**Density, Drude plasma energy, lattice parameter a and Poisson's ratio for crystals of the CsCl type**

Each of the 12 crystals of the CsCl type below appears with its density, Drude plasma energy, lattice parameter a and Poisson's ratio, computed with r2SCAN in the unnamed code.

```
crystal	density (g/cm³)	Drude plasma energy (eV)	a (Å)	Poisson's ratio
InPd	10.53	8.0	3.27	0.381
TaMo	13.83	8.0	3.22	0.360
NbMo	9.40	8.4	3.22	0.344
RuSi	8.68	5.8	2.91	0.317
AlIr	13.58	4.3	2.99	0.311
ScCu	5.32	5.5	3.24	0.302
AlRh	8.17	5.0	2.98	0.288
CaLi	1.22	5.7	4.00	0.281
LaZn	6.42	4.8	3.75	0.265
ScAl	3.12	3.6	3.37	0.261
YMg	3.39	4.2	3.82	0.243
AlCo	6.34	3.8	2.82	0.226
```

Where the Poisson's ratio is higher, the Drude plasma energy is in most cases higher too. One case against the tendency: AlIr, with a higher Poisson's ratio than CaLi (0.311 against 0.281), has a Drude plasma energy of 4.3 eV, which is lower than the 5.7 eV of CaLi. For Poisson's ratio, the extremes are InPd with 0.381 and AlCo with 0.226. Replacing one element by the next heavier member of its group raises the Poisson's ratio each time: AlCo 0.226, AlRh 0.288, AlIr 0.311.